**Crystals of space group Pmm2 that contain selenium, calculated lattice parameter a, band gap and formation energy**

The table below lists the lattice parameter a, band gap and formation energy of 9 crystals of space group Pmm2 that contain selenium, calculated with LDA in SIESTA.

```json
[
  {"crystal": "TiMo3Se8", "a (Å)": 3.30, "band gap (eV)": 0.00, "formation energy (eV/atom)": -0.7857},
  {"crystal": "TiTlSeO", "a (Å)": 3.35, "band gap (eV)": 0.00, "formation energy (eV/atom)": -1.4501},
  {"crystal": "PdPtTeSe", "a (Å)": 3.70, "band gap (eV)": 0.00, "formation energy (eV/atom)": -0.0474},
  {"crystal": "KGaSeO", "a (Å)": 3.30, "band gap (eV)": 0.00, "formation energy (eV/atom)": -1.3072},
  {"crystal": "BeCd2HgSe4", "a (Å)": 4.05, "band gap (eV)": 0.46, "formation energy (eV/atom)": -0.4536},
  {"crystal": "MgHgTeSe", "a (Å)": 4.44, "band gap (eV)": 0.58, "formation energy (eV/atom)": -0.5758},
  {"crystal": "MgCdTeSe", "a (Å)": 4.40, "band gap (eV)": 1.27, "formation energy (eV/atom)": -0.7203},
  {"crystal": "MgZnTeSe", "a (Å)": 4.21, "band gap (eV)": 1.32, "formation energy (eV/atom)": -0.6895},
  {"crystal": "Mg3CdTe2SeS", "a (Å)": 4.34, "band gap (eV)": 1.51, "formation energy (eV/atom)": -0.9218}
]
```

For MgZnTeSe 1.32 eV, MgCdTeSe 1.27 eV, MgHgTeSe 0.58 eV, with one element moving down its group, each step gave a lower band gap. In most cases, the crystals with the larger band gap also showed the larger lattice parameter a. Against the tendency, MgZnTeSe shows a larger band gap than MgHgTeSe (1.32 eV vs. 0.58 eV), while its lattice parameter a is smaller (4.21 Å vs. 4.44 Å). Of the entries, 4 contain magnesium. Their mean band gap was 1.17 eV, against 0.09 eV for the others.